This section records the effective hole mass, effective electron mass and minimum direct gap calculated for 16 crystals that contain hydrogen. All values came from PBE calculations carried out in CP2K. Relaxation of the crystal structures had been carried out beforehand with PBEsol.

```
crystal    structure  hole mass (mₑ)  electron mass (mₑ)  minimum direct gap (eV)
SrZnH2F2        Cmmm           0.416                0.70                      0.8
Na2LiAlH6      Fm-3m           0.634                0.54                      2.9
MgZnH2F2        Cmmm           0.757                0.44                      1.1
Li2HCl          R-3m           0.775                0.45                      4.1
HfWH2O6          R-3           0.813                0.65                      2.7
TiWH2O6           R3           1.014                0.75                      2.5
LuH3O3          P6_3           1.089                0.46                      4.3
TiCdH2O4          Pm           1.091                1.70                      2.6
Li2PtH4       I4/mmm           1.167                0.35                      2.2
NaLiH4N2        Fdd2           1.207                0.45                      2.3
CdSiH2O4          Pm           1.266                0.33                      2.6
CdGeH2O4          Pm           1.499                0.25                      1.5
CsLiH2O2          Pm           1.505                0.51                      3.1
Rb4HCl3       P4/mmm           1.930                0.51                      3.6
YHO2            Pnma           2.850                0.50                      5.1
MgFePbH6       F-43m           2.942                0.79                      0.7
```

The values did not reveal any clear connection between the minimum direct gap and the effective hole mass. Of the crystals in the table, MgFePbH6 had the largest effective hole mass, at 2.942 mₑ, and SrZnH2F2 the smallest, at 0.416 mₑ.